# Volume per atom, lattice parameter c and density of crystals of space group Cm that contain nitrogen

The table lists the volume per atom, lattice parameter c and density of 9 crystals of space group Cm that contain nitrogen. All values were calculated with PBEsol in ABINIT 10.8.3.

\begin{tabular}{lrrr}
\hline
crystal & volume per atom (Å³) & c (Å) & density (g/cm³) \\
\hline
YScAlGaN4 & 11.27 & 5.448 & 5.28 \\
ScAl3Ga2N6 & 11.31 & 5.069 & 4.27 \\
Al3Ga2InN6 & 11.49 & 5.171 & 5.05 \\
YAl3Ga2N6 & 11.75 & 5.102 & 4.63 \\
Ga3InN4 & 12.37 & 5.678 & 6.38 \\
GaBAsN & 12.48 & 5.429 & 5.64 \\
Y2ScGaN4 & 12.57 & 5.787 & 5.76 \\
Al2GaPN2 & 13.39 & 4.729 & 3.78 \\
Al2GaP2N & 16.49 & 5.048 & 3.35 \\
\hline
\end{tabular}

The highest density in the table is that of Ga3InN4. The lowest is that of Al2GaP2N. Crystals with a larger lattice parameter c mostly have a higher density as well. This is a tendency, not a strict rule. Compare YScAlGaN4 with GaBAsN. The lattice parameter c of YScAlGaN4 is larger, 5.448 Å against 5.429 Å. But the density of YScAlGaN4 is lower, 5.28 g/cm³ against 5.64 g/cm³. These results do not tell us which crystals can be made. Some of the crystals exist only on paper.